### Calculated band gap and volume per atom for crystals of two elements

We calculate the band gap and volume per atom of 7 crystals of two elements with AM05, running ABINIT 10.8.3, and collect the results in this table. Unlike the other columns, the mean atomic mass follows from the formula rather than from the calculations.

| crystal | structure | band gap (eV) | mean atomic mass (u) | volume per atom (Å³) |
|---|---|---|---|---|
| SrSe | rock salt | 2.13 | 83.30 | 30.148 |
| ZnTe | wurtzite | 1.30 | 96.49 | 28.243 |
| SrS | rock salt | 2.40 | 59.84 | 26.934 |
| NaCl | rock salt | 5.03 | 29.22 | 23.041 |
| SrO | rock salt | 3.27 | 51.81 | 16.942 |
| InN | wurtzite | 0.00 | 64.41 | 15.555 |
| SiC | P6_3mc | 2.13 | 20.05 | 10.292 |

- SrSe has the largest volume per atom in the table, at 30.148 Å³, and SiC has the smallest, at 10.292 Å³.
- Crystals with a higher mean atomic mass mostly have a larger volume per atom as well.
- Compare InN with NaCl: InN has a higher mean atomic mass (64.41 u against 29.22 u), and still its volume per atom is smaller (15.555 Å³ against 23.041 Å³).
- The series SrO 16.942 Å³, SrS 26.934 Å³, SrSe 30.148 Å³ replaces one element by the next one down its group, and the volume per atom grows at every step.